This memo reports distance to the site's neighbours and change in volume per atom for 9 point defects in crystals that contain carbon. All values come from PET-OMat-S calculations in UPET.

<table>
<tr><th>crystal</th><th>crystal structure</th><th>defect</th><th>mean distance to neighbours (Å)</th><th>change in volume (%)</th></tr>
<tr><td>NbSiC2</td><td>P3m1</td><td>16.7% Bi</td><td>2.521</td><td>8.5</td></tr>
<tr><td>Cr2AlC</td><td>P6_3/mmc</td><td>Pb-doped, cell of 32 atoms</td><td>2.826</td><td>3.0</td></tr>
<tr><td>Ta3NbC3</td><td>R3m</td><td>8.33% Sn</td><td>2.343</td><td>1.4</td></tr>
<tr><td>Al6C3N2</td><td>R-3m</td><td>B-doped, cell of 44 atoms</td><td>2.048</td><td>1.0</td></tr>
<tr><td>TiMo2SiC4</td><td>P3m1</td><td>8.33% Ta</td><td>2.081</td><td>0.5</td></tr>
<tr><td>HfTa2C3</td><td>P2/m</td><td>25% Nb</td><td>2.286</td><td>0.4</td></tr>
<tr><td>TaCrMoC3</td><td>P3m1</td><td>B-doped, +1% biaxial strain in the (0001) plane, cell of 24 atoms</td><td>2.203</td><td>-0.1</td></tr>
<tr><td>SiGe2C</td><td>P3m1</td><td>Al-doped, cell of 36 atoms</td><td>1.961</td><td>-0.2</td></tr>
<tr><td>GeC3O8</td><td>C2</td><td>12.5% N</td><td>1.459</td><td>-0.2</td></tr>
</table>

The change in volume per atom and the distance to the site's neighbours mostly increase together across the table. B-doped Al6C3N2 and HfTa2C3 with 25% Nb go the other way. B-doped Al6C3N2 has the larger change in volume per atom, 1.0 % against 0.4 %, and still its distance to the site's neighbours is smaller, 2.048 Å against 2.286 Å.